For 16 crystals that contain lithium, I calculated the band gap, mean nearest-neighbour distance and density with PBE in VASP, and the results are in the table below.

```
crystal,structure,band gap (eV),mean nearest-neighbour distance (Å),density (g/cm³)
LiCo6Bi4,P-6m2,0.0,2.58,10.17
Li4InAuPb2,R-3m,0.0,2.85,8.02
NaLiBi2O6,Cmmm,0.0,2.19,6.56
NaLiTaO2,P3m1,0.0,2.13,6.28
LiAuF2,P4/mmm,0.0,2.05,5.87
LiSb2,Pa-3,0.0,2.74,5.71
Li4InAgSn2,R-3m,0.0,2.83,5.44
LiInSn,half-Heusler,0.0,2.94,5.08
Li2Au3Cl6,C2/m,0.0,2.37,4.97
NaLiTaNbO6,C2,3.9,2.00,4.96
NaLiAl2Se4,P4/mmm,0.0,2.63,4.22
Na2LiGa3Se3S3,P31c,1.0,2.61,4.10
LiInS2,Pna2_1,2.2,2.46,3.30
Li5Br4Cl,I4/mmm,5.1,2.64,3.21
CsKLiLaCl6,F-43m,4.6,2.86,2.84
KLiF2,P4/mmm,5.6,2.50,2.22
```

Where the band gap is larger, the density tends to be lower. NaLiTaNbO6 and Na2LiGa3Se3S3 go the other way. The band gap is 3.9 eV for NaLiTaNbO6 and 1.0 eV for Na2LiGa3Se3S3, so larger for NaLiTaNbO6, but the density of NaLiTaNbO6 is higher, 4.96 g/cm³ against 4.10 g/cm³.